### Calculated band gap, Poisson's ratio and elastic constant C12 of crystals that contain sodium

For this report, the band gap, Poisson's ratio and elastic constant C12 of 8 crystals that contain sodium were calculated with PBEsol using VASP, and the results are collected in the following table. With PBEsol, calculated band gaps usually come out smaller than measured values.

| crystal | structure | band gap (eV) | Poisson's ratio | C12 (GPa) |
|---|---|---|---|---|
| NaNbO3 | cubic perovskite | 1.62 | 0.2647 | 73.4 |
| NaSrSb | half-Heusler | 1.57 | 0.2751 | 15.7 |
| NaInSe2 | R-3m | 1.01 | 0.2505 | 29.8 |
| Rb2NaAuO | P4/mmm | 0.56 | 0.2548 | 6.3 |
| Na3SbTe4 | I-43m | 0.00 | 0.3657 | 16.1 |
| NaAu2 | cubic Laves | 0.00 | 0.3360 | 72.5 |
| NaHg | CsCl type | 0.00 | 0.3849 | 22.9 |
| NaTl3 | Cu3Au type | 0.00 | 0.3662 | 26.9 |

- Crystals with a higher Poisson's ratio tend to have a smaller band gap, although this is a general tendency and not a strict rule.
- An example that breaks the trend is NaNbO3, whose Poisson's ratio of 0.2647 is higher than the 0.2505 of NaInSe2, but whose band gap of 1.62 eV is larger than the 1.01 eV of NaInSe2.
- Another case that goes against the trend involves NaSrSb and Rb2NaAuO, where the Poisson's ratio of NaSrSb (0.2751) is higher than that of Rb2NaAuO (0.2548), while the band gap of NaSrSb, at 1.57 eV, is larger than that of Rb2NaAuO, at 0.56 eV.